# Table of Young's modulus, bulk modulus and minimum optical phonon frequency for crystals that contain germanium

The table lists Young's modulus, bulk modulus and minimum optical phonon frequency for 8 crystals that contain germanium, calculated with PET-OMat-S in UPET.

```
crystal       structure  Young's modulus (GPa)  bulk modulus (GPa)  min. optical phonon at Γ (cm⁻¹)
NiPdSiGe           P4mm                  118.4              140.25                           128.52
IrRu3Ge4             R3                  144.8              159.53                            98.82
NiRuGe2          Pmn2_1                  179.9              156.30                            95.78
NiPtSiGe           P2_1                  122.7              143.97                            56.40
ZrPdGe2          Pmc2_1                  103.7              112.57                            50.24
Ge3PbTe2SeS          Pm                   38.5               31.28                            37.60
GeSn2Pb      I2_12_12_1                   45.1               35.35                            26.51
ZrGe5Pb4            I-4                   15.1               39.23                            23.77
```

Of all entries, NiPdSiGe has the highest minimum optical phonon frequency, 128.52 cm⁻¹, and ZrGe5Pb4 the lowest minimum optical phonon frequency, 23.77 cm⁻¹. Minimum optical phonon frequency tends to be higher where Young's modulus is higher. One exception: the Young's modulus of NiRuGe2 is higher than that of NiPdSiGe, 179.9 GPa against 118.4 GPa, yet its minimum optical phonon frequency, 95.78 cm⁻¹, is lower than 128.52 cm⁻¹.